Using CP2K 2026.2 at the LDA level, we have calculated the shear modulus, band gap and elastic constant C13 of 11 crystals of four elements, and the table below sets them side by side.

| crystal | shear modulus (GPa) | band gap (eV) | C13 (GPa) |
|---|---|---|---|
| GeSb2Te2Se2 (R-3m) | 32.8 | 0.000 | 49.0 |
| In4Sb2AsP (I-4) | 25.9 | 0.000 | 43.3 |
| AlSbTe2Se (R3m) | 18.0 | 0.000 | 21.6 |
| CdHgTeSe (P4/mmm) | 28.1 | 0.000 | 42.2 |
| Al2InBiAs2 (P3m1) | 23.3 | 0.000 | 34.8 |
| Al3BP2N2 (P-4m2) | 100.3 | 0.208 | 113.7 |
| YSc2GaN4 (I4/mmm) | 127.6 | 0.367 | 142.8 |
| Al2GaInSb4 (P-4m2) | 29.8 | 0.504 | 40.0 |
| Al2GaIn3P6 (P3m1) | 40.7 | 0.752 | 43.5 |
| Zn2CdSeS2 (I-4m2) | 27.7 | 1.171 | 62.6 |
| Cd2BiSbO6 (R3) | 39.2 | 1.535 | 82.7 |

We can see a general tendency here: where the elastic constant C13 is higher, the shear modulus is mostly higher as well. Looking closely, In4Sb2AsP and Al2GaInSb4 do not fit the pattern. The elastic constant C13 is 43.3 GPa for In4Sb2AsP and 40.0 GPa for Al2GaInSb4, while the shear modulus is 25.9 GPa for In4Sb2AsP and 29.8 GPa for Al2GaInSb4, so the shear modulus of In4Sb2AsP is lower. Of the crystals in the table, YSc2GaN4 has the highest shear modulus, 127.6 GPa, and AlSbTe2Se the lowest, 18.0 GPa.